# Germanium vacancies: calculated defect formation energy and outward shift of the neighbours

Calculations with PBEsol in the unnamed plane-wave code provided the defect formation energy and outward shift of the neighbours of the 9 germanium vacancies listed here.

| crystal | crystal structure | defect | defect formation energy (eV) | mean outward shift of neighbours (Å) |
|---|---|---|---|---|
| Si2GeSnC2 | I-4m2 | Ge vacancy, cell of 29 atoms | -1.07 | -0.30 |
| Ge9Sn | R3m | Ge vacancy (site 3 of 9), cell of 29 atoms | 0.93 | -0.45 |
| TiVSi2Ge2 | F222 | Ge vacancy, cell of 35 atoms | 1.59 | -0.08 |
| LaTiGe2 | Cmcm | Ge vacancy (5-fold site), cell of 31 atoms | 3.18 | -0.09 |
| SiGe | R3m | Ge vacancy (next to 1 Ge and 3 Si), +0.5% biaxial strain in the (0001) plane, cell of 31 atoms | 3.44 | -0.25 |
| Ti6SiGe2 | P-62m | Ge vacancy, cell of 53 atoms | 3.82 | -0.05 |
| Ag2GeO3 | Pmmn | Ge vacancy, cell of 23 atoms | 6.95 | 0.35 |
| Ge2SnN4 | P2_1/m | Ge vacancy (site 1 of 2), cell of 27 atoms | 9.22 | 0.11 |
| SiGeO4 | Pmn2_1 | Ge vacancy, cell of 47 atoms | 11.33 | 0.05 |

Among these crystals, the defect formation energy is highest for the Ge vacancy in SiGeO4, at 11.33 eV, and lowest for the Ge vacancy in Si2GeSnC2, at -1.07 eV. Crystals with a larger outward shift of the neighbours mostly have a higher defect formation energy as well. The Ge vacancy in TiVSi2Ge2 and the Ge vacancy in SiGe run against this tendency. The outward shift of the neighbours is -0.08 Å for the Ge vacancy in TiVSi2Ge2 and -0.25 Å for the Ge vacancy in SiGe, but the defect formation energy of the Ge vacancy in TiVSi2Ge2, 1.59 eV, is lower than that of the Ge vacancy in SiGe, 3.44 eV. The defects are neutral, and their energies refer to atoms exchanged with the pure elements.